The values of volume per atom and formation energy in this table are calculated, not measured. They come from SevenNet-l3i5 runs in SevenNet for 14 crystals that contain tin. Mean atomic masses are taken from the formulas.

```
crystal             volume per atom (Å³)  formation energy (eV/atom)  mean atomic mass (u)
Mg2GeSnO6 (C2/m)                  10.420                       -1.95                    34
HfSn3O8 (I-42m)                   11.810                       -1.99                    55
MgZnSnO4 (Imma)                   11.855                       -1.83                    39
MgSnO3 (C2/m)                     12.343                       -2.01                    38
Hf3SnO8 (C2/m)                    12.708                       -3.05                    65
BaZr2SnO6 (Amm2)                  15.330                       -2.80                    53
Ba3ZrSnPbO9 (Amm2)                15.516                       -2.37                    65
Cu7Ag2Sn2Sb (P3m1)                15.853                        0.07                    85
Cu5Sn3 (P-6m2)                    17.082                        0.11                    84
Ir3Sn2S2 (R-3m)                   18.525                       -0.20                   125
LuPd2Sn (Heusler)                 18.971                       -0.90                   127
SiGe2SnO8 (P3)                    19.043                       -1.80                    35
Sn2TeS (P4/mmm)                   28.821                       -0.28                    99
SnTe (rock salt)                  32.961                       -0.29                   123
```

Where the volume per atom is larger, the mean atomic mass is mostly higher too. Compare SiGe2SnO8 with Hf3SnO8. The volume per atom of SiGe2SnO8 is larger, at 19.043 Å³ versus 12.708 Å³. Its mean atomic mass, at 35 u versus 65 u, is lower all the same.